**Calculated band gaps of crystals of space group P4mm that contain oxygen**

The band gaps of 9 crystals of space group P4mm that contain oxygen are given below. These values come from calculations with PBEsol in GPAW 26.7.0. The geometries used here come from an earlier relaxation with LDA. Note on the mass column: it comes from the formula alone, not from the calculations. Band gaps calculated with PBEsol are usually smaller than measured ones.

```json
[
  {"crystal": "Ba2SrTi3O9", "mean atomic mass (u)": 43.32, "band gap (eV)": 1.9},
  {"crystal": "Sr2TiSnO6", "mean atomic mass (u)": 43.78, "band gap (eV)": 3.2},
  {"crystal": "Sr2HfTiO6", "mean atomic mass (u)": 49.76, "band gap (eV)": 2.6},
  {"crystal": "Ba2TiSnO6", "mean atomic mass (u)": 53.72, "band gap (eV)": 2.7},
  {"crystal": "BaSrHfSnO6", "mean atomic mass (u)": 61.81, "band gap (eV)": 2.9},
  {"crystal": "ZrTiPb2O6", "mean atomic mass (u)": 64.95, "band gap (eV)": 2.3},
  {"crystal": "YBiCl2O2", "mean atomic mass (u)": 66.80, "band gap (eV)": 2.9},
  {"crystal": "TiSnPb2O6", "mean atomic mass (u)": 67.70, "band gap (eV)": 2.3},
  {"crystal": "ZrSnPb2O6", "mean atomic mass (u)": 72.03, "band gap (eV)": 2.3}
]
```

Of all the crystals, Sr2TiSnO6 has the largest band gap, with 3.2 eV. At the other end stands Ba2SrTi3O9, with 1.9 eV. Does the band gap follow the mean atomic mass? For these crystals, no clear pattern emerges.